Crystals that contain tungsten: densities of states near the Fermi level

Table lists 9 crystals that contain tungsten with densities of states near the Fermi level, calculated with PBE in FLEUR. Crystal structures were relaxed with PBEsol before these calculations. Note on mean atomic mass: derived from the formula only.

| crystal | DOS within 0.2 eV of the Fermi level (states/eV per atom) | mean atomic mass (u) |
|---|---|---|
| WMo2Si2Ge4 (C2/m) | 0.17 | 80.27 |
| CoWSi4 (P4/mmm) | 0.28 | 59.19 |
| WMoSiC (P3m1) | 0.35 | 79.97 |
| NbWAsP3 (Cm) | 0.40 | 74.10 |
| ZrW3Si4 (Pmm2) | 0.42 | 94.39 |
| WMo (P2_1/m) | 0.52 | 139.90 |
| NbWCN (P4/mmm) | 0.55 | 75.69 |
| TaW (Cmmm) | 0.71 | 182.39 |
| FeW3 (R-3m) | 0.77 | 151.84 |

In most rows a higher density of states near the Fermi level goes with a higher mean atomic mass. NbWAsP3 and WMo2Si2Ge4 go against the trend. Density of states near the Fermi level: 0.40 states/eV per atom and 0.17 states/eV per atom. Mean atomic mass: 74.10 u and 80.27 u, so the mean atomic mass of NbWAsP3 is lower. Mean density of states near the Fermi level: 0.30 states/eV per atom for the 4 crystals that contain silicon, 0.59 states/eV per atom for the others. Range of density of states near the Fermi level: from 0.17 states/eV per atom for WMo2Si2Ge4 to 0.77 states/eV per atom for FeW3.